**Density and mean nearest-neighbour distance of crystals that contain silicon**

We ran PET-OMat-S calculations in UPET 0.3.1 for 12 crystals that contain silicon and report their density and mean nearest-neighbour distance in the following table. The column with the mean atomic mass needs no calculation, since the formula fixes it.

| crystal | density (g/cm³) | mean nearest-neighbour distance (Å) | mean atomic mass (u) |
|---|---|---|---|
| Li3Si (Cu3Au type) | 1.4 | 2.767 | 12.23 |
| Zr2Si3C5 (P3m1) | 4.2 | 1.971 | 32.68 |
| Si7GeSnC3 (Cm) | 3.8 | 2.057 | 35.33 |
| Ti3NbSi4 (Pmm2) | 4.7 | 2.658 | 43.61 |
| Co3Si2 (P-6m2) | 6.5 | 2.279 | 46.59 |
| ZrNiSi2 (Pmn2_1) | 5.9 | 2.463 | 51.52 |
| CoPdSi2 (P2_1/m) | 6.9 | 2.327 | 55.38 |
| Hf2SiPbO8 (Pm) | 8.3 | 1.973 | 60.02 |
| Ni4SiGe3 (Cm) | 7.5 | 2.405 | 60.09 |
| CoPtSiGe (Pmn2_1) | 10.3 | 2.370 | 88.68 |
| Ta3Si4Ge2 (C222) | 9.7 | 2.591 | 88.94 |
| Ir2SiGe (P2_1) | 14.1 | 2.499 | 121.29 |

Li3Si has the largest mean nearest-neighbour distance in the table, 2.767 Å, and Zr2Si3C5 the smallest, 1.971 Å. No clear tendency links the mean atomic mass to the mean nearest-neighbour distance in this table. Although the mean atomic mass of Hf2SiPbO8 (60.02 u) is close to that of Ni4SiGe3 (60.09 u), their mean nearest-neighbour distance differs clearly, 1.973 Å for Hf2SiPbO8 and 2.405 Å for Ni4SiGe3.